The 12 crystals that contain fluorine in the table are listed with their volumes per atom. These were obtained from calculations with PBEsol in Quantum ESPRESSO. The mean atomic mass comes straight from the formula. It is not an output of the calculations.

```
crystal              mean atomic mass (u)  volume per atom (Å³)
BaCdPF (P4/nmm)                     74.93                21.707
Rb2HgF4 (I4/mmm)                    63.93                20.599
TaO2F (P4_2/mmc)                    57.99                15.004
Ta3SbO8F4 (Fmmm)                    54.29                14.944
NbS2F (Amm2)                        44.01                23.992
YOF (P4/nmm)                        41.30                13.118
NbO2F (Amm2)                        35.98                15.042
NbO2F (P4/mmm)                      35.98                15.102
RbKNiF6 (F-43m)                     33.03                15.645
TiNF (half-Heusler)                 26.96                 9.633
NaLi3F4 (Pm-3m)                     14.98                 9.482
LiF (CsCl type)                     12.97                 7.979
```

There is a trend here. As the mean atomic mass goes up, the volume per atom tends to go up too. Expect some exceptions. Here is a case that breaks the rule. Ta3SbO8F4 has a mean atomic mass of 54.29 u, RbKNiF6 one of 33.03 u. So the mean atomic mass is higher for Ta3SbO8F4. Its volume per atom is 14.944 Å³, though, and that is smaller than 15.645 Å³ for RbKNiF6.